**Crystals of space group R-3m and their elastic constant C33 and shear modulus**

For 6 crystals of space group R-3m we compute the elastic constant C33 and shear modulus with PBEsol, using the unnamed code, and collect the results in the table below.

```
crystal	C33 (GPa)	shear modulus (GPa)
AmRbO2F2	63	24.9
KDyTe2	45	15.6
KLuTe2	51	19.5
ZnBe6Ni	328	79.5
InAgO2	318	31.7
KGdTe2	45	17.2
```

The shear modulus and the elastic constant C33 largely move together: where the shear modulus is higher, the elastic constant C33 is usually higher too. For the 3 crystals that contain potassium, the shear modulus averages 17.4 GPa. The remaining crystals average 45.4 GPa.